### Calculated density and mean nearest-neighbour distance for crystals of 5 elements

This table lists the density and mean nearest-neighbour distance of 8 crystals of 5 elements, as calculated with PET-OMat-S+D3(BJ) in UPET. Mean atomic masses in the table follow from the formulas and are not results of the calculations.

| crystal | density (g/cm³) | mean atomic mass (u) | mean nearest-neighbour distance (Å) |
|---|---|---|---|
| CuSnH12N2O6 (P-1) | 3.146 | 14.5 | 1.1022 |
| CsRbGa2BrCl5 (Imm2) | 3.499 | 61.5 | 2.7181 |
| Al2GaInAsP3 (Pm) | 3.821 | 50.8 | 2.3915 |
| HgH4C3I2N (P-1) | 4.396 | 46.2 | 1.5657 |
| ScAlGaInO6 (R3) | 5.452 | 35.2 | 1.9605 |
| AlGa2InBi2As2 (Pm) | 6.135 | 106.1 | 2.5654 |
| Sb4As4Te6Se5S (P-1) | 6.144 | 99.0 | 2.7407 |
| BaSrMnWO6 (R-3m) | 6.760 | 56.0 | 2.1494 |

As a rule, a larger mean nearest-neighbour distance goes with a higher mean atomic mass in this table, though not in every case. Not every pair follows this. For CsRbGa2BrCl5, the mean nearest-neighbour distance is larger than for AlGa2InBi2As2 (2.7181 Å against 2.5654 Å), but the mean atomic mass is lower (61.5 u against 106.1 u).